# Calculated minimum direct gaps for crystals that contain tellurium

The values of minimum direct gaps shown here for 12 crystals that contain tellurium were obtained from calculations with SCAN, run in VASP. The calculations start from structures that had previously been relaxed with r2SCAN+D3(BJ). The mean atomic mass is not a result of the calculations, but follows directly from the chemical formula.

```
crystal	structure	mean atomic mass (u)	minimum direct gap (eV)
W2Mo2TeSe7	Pm	103	1.221
BiSb3Te2Se4	Pm	115	0.532
Bi2Sb2Te5S	Cm	133	0.205
TeH2O4	P2_12_12_1	28	2.240
CdMoTeO6	P-42_1m	48	3.482
Bi3SbTe6	Pm	151	0.372
W4Te3Se5	Cm	126	1.146
Al8Te2Se3S3	Cm	50	1.524
MoTeS	R3m	85	1.523
GaTlTeSe	R3m	120	0.215
HgPbTe2	R3m	166	0.778
In2TeSe	P3m1	109	0.432
```

- There is a general tendency for a higher mean atomic mass to go with a smaller minimum direct gap.
- The tendency does not hold for HgPbTe2 and GaTlTeSe. Although the mean atomic mass of HgPbTe2 is higher (166 u compared with 120 u), its minimum direct gap of 0.778 eV is larger than the 0.215 eV of GaTlTeSe.
- Among these crystals, CdMoTeO6 has the largest minimum direct gap, 3.482 eV, and Bi2Sb2Te5S has the smallest, 0.205 eV.
- Separating the table into crystals that contain molybdenum and those that do not gives mean minimum direct gaps of 2.075 eV for the 3 in the first group and 0.827 eV for the rest.

It should be kept in mind that these calculations say nothing about whether each crystal can actually be made. Some of them are known only on paper.